Below are calculated values of minimum direct gap, maximum zone-centre phonon frequency without LO shift and density for 13 crystals of space group P6_222. All calculations used PBEsol in VASP.

| crystal | minimum direct gap (eV) | max. phonon at Γ, no LO shift (cm⁻¹) | density (g/cm³) |
|---|---|---|---|
| SiO2 | 5.718 | 1179.22 | 2.400 |
| TiO2 | 3.471 | 975.28 | 2.243 |
| SnO2 | 1.994 | 879.70 | 3.680 |
| BeF2 | 8.198 | 869.86 | 2.118 |
| MgF2 | 6.575 | 633.68 | 1.572 |
| SiS2 | 2.016 | 568.59 | 1.960 |
| CdF2 | 3.708 | 546.10 | 2.635 |
| CrSi2 | 0.527 | 483.35 | 5.167 |
| SiSe2 | 0.915 | 471.99 | 3.280 |
| ZnS | 1.703 | 335.50 | 4.661 |
| ZnSe | 0.645 | 238.95 | 5.936 |
| MoSn2 | 0.337 | 214.43 | 9.629 |
| ZnTe | 0.451 | 202.35 | 6.371 |

Sorting by maximum zone-centre phonon frequency without LO shift shows a tendency: a higher maximum zone-centre phonon frequency without LO shift is usually paired with a larger minimum direct gap. Compare TiO2 and MgF2. The maximum zone-centre phonon frequency without LO shift is 975.28 cm⁻¹ for TiO2 and 633.68 cm⁻¹ for MgF2, and the minimum direct gap is 3.471 eV for TiO2 and 6.575 eV for MgF2. The crystal with the higher maximum zone-centre phonon frequency without LO shift thus has the smaller minimum direct gap, against the tendency. The maximum zone-centre phonon frequency without LO shift of SnO2, 879.70 cm⁻¹, is close to that of BeF2, 869.86 cm⁻¹. Their minimum direct gaps differ clearly: 1.994 eV against 8.198 eV.